Below you'll find 9 crystals that contain platinum with their mean nearest-neighbour distance, shear modulus, longitudinal speed of sound and Poisson's ratio. These are calculated values. The method was SevenNet-l3i5, run in SevenNet 0.13.0. One limit applies to the whole list. The calculations do not show whether the crystals can be made, and some are only on paper.

```
crystal	structure	mean nearest-neighbour distance (Å)	shear modulus (GPa)	longitudinal speed of sound (km/s)	Poisson's ratio
Pt2SiGe3	Pn-3m	2.5791	8.50	3.6	0.46
Pd2PtIrSi4	Pm	2.4219	37.67	4.7	0.39
ZrPtGe	half-Heusler	2.6892	35.00	4.4	0.39
NiPt4WMoSi5	Pm	2.4318	46.78	4.6	0.39
Nb6InPt	P-4m2	2.6753	44.76	4.9	0.38
Ni3PtAs8	R-3	2.4065	40.67	4.7	0.35
Mn2Ni9Pt	Cmmm	2.4844	69.47	5.2	0.33
FeCoNiPt	Pmmm	2.5524	80.34	5.0	0.32
MnFe2Co5Pt4	Pmmm	2.5324	90.65	5.0	0.31
```

Longitudinal speed of sound and Poisson's ratio mostly move in opposite directions. Where the longitudinal speed of sound is higher, the Poisson's ratio is usually lower. Against this, Mn2Ni9Pt has a higher longitudinal speed of sound than MnFe2Co5Pt4 (5.2 km/s against 5.0 km/s). Its Poisson's ratio, 0.33, is higher than that of MnFe2Co5Pt4, 0.31. Mn2Ni9Pt comes out with the highest longitudinal speed of sound, 5.2 km/s. At the other end is Pt2SiGe3, with 3.6 km/s.